This table covers 16 point defects in crystals that contain phosphorus. Their defect formation energy and maximum gap near the Fermi level come from PBE calculations run in CP2K 2026.2.

| crystal | crystal structure | defect | defect formation energy (eV) | max. gap near the Fermi level (eV) |
|---|---|---|---|---|
| Al6Sb2As3P | Cm | As vacancy (site 3 of 3), cell of 35 atoms | 4.004 | 0.214 |
| In3AsP2 | I-4m2 | As vacancy, cell of 29 atoms | 2.277 | 0.289 |
| GeP | – | Ge vacancy (site 3 of 3), sheet, cell of 35 atoms | 1.593 | 0.341 |
| LiFePHO5 | P-1 | O vacancy (site 1 of 5), cell of 35 atoms | 3.959 | 0.343 |
| Al2In3As3P2 | R3m | Al-on-In antisite (next to 4 As), cell of 30 atoms | -0.707 | 0.380 |
| InP | zinc blende | P-on-In antisite, cell of 32 atoms | 2.650 | 0.421 |
| AlCuGe2P4 | I-4 | Cu-on-Ge antisite (site 1 of 2), cell of 32 atoms | 1.201 | 0.465 |
| AlGa2As2P | I-4m2 | As-on-Al antisite, cell of 30 atoms | 2.320 | 0.517 |
| Ga2AsP | P-4m2 | H interstitial, +1% biaxial strain in the (001) plane, cell of 33 atoms | 1.696 | 0.704 |
| Al4GaP5 | R3m | P-on-Al antisite (site 2 of 4), cell of 30 atoms | 3.036 | 0.761 |
| Ga5InP6 | Cm | Ga vacancy (site 4 of 5), cell of 23 atoms | 3.974 | 0.770 |
| Al3Ga2As2P3 | Cm | P-on-Ga antisite (next to 3 As and 1 P), cell of 30 atoms | 2.455 | 0.791 |
| AlGa3P4 | Amm2 | Al interstitial, cell of 33 atoms | 3.180 | 0.866 |
| Y3ZnTlP4 | P-43m | Zn vacancy, cell of 35 atoms | 2.754 | 0.894 |
| Al2AsP | R3m | P-on-As antisite, cell of 64 atoms | -0.372 | 1.466 |
| Li5VP2O9 | I4/mcm | Li interstitial, cell of 35 atoms | -0.621 | 2.794 |

The Li interstitial in Li5VP2O9 has the largest maximum gap near the Fermi level, 2.794 eV, while the As vacancy in Al6Sb2As3P has the smallest, 0.214 eV. The defect formation energy and the maximum gap near the Fermi level vary here without an evident connection. Only neutral defects are considered. Atoms are exchanged with the pure elements in the energies given.